Calculated maximum atomic spin moments of crystals that contain tantalum

We consider here 8 crystals that contain tantalum, whose maximum atomic spin moments were computed with vdW-DF-C09 in SIESTA and are listed in the table that follows. The calculations start from structures that had been relaxed with PBEsol. The mean atomic mass depends only on the formula and is therefore not a calculated quantity.

| crystal | mean atomic mass (u) | max. spin moment of an atom (μB) |
|---|---|---|
| NaLaTaFeO6 (F-43m) | 49 | 3.717 |
| KLaTaFeO6 (F-43m) | 51 | 3.852 |
| TiTa2VSe8 (C2/m) | 91 | 1.665 |
| TiTa2NbCo8 (P3m1) | 81 | 0.175 |
| TaCo (WC type) | 120 | 0.640 |
| Ta2NiO6 (P-1) | 57 | 1.534 |
| TiTaCo8Cu2 (R3m) | 69 | 0.885 |
| TaCrO4 (I4_1md) | 49 | 2.662 |

Of the crystals in the table, KLaTaFeO6 has the largest maximum atomic spin moment, at 3.852 μB, and TiTa2NbCo8 the smallest, at 0.175 μB. There is a general tendency for the mean atomic mass to be lower in those crystals whose maximum atomic spin moment is larger. Compare TiTa2VSe8 with TiTaCo8Cu2. With 1.665 μB against 0.885 μB, TiTa2VSe8 has a larger maximum atomic spin moment, yet its mean atomic mass of 91 u is higher than the 69 u of TiTaCo8Cu2. The 3 crystals that contain cobalt have a mean maximum atomic spin moment of 0.567 μB, the remainder one of 2.686 μB.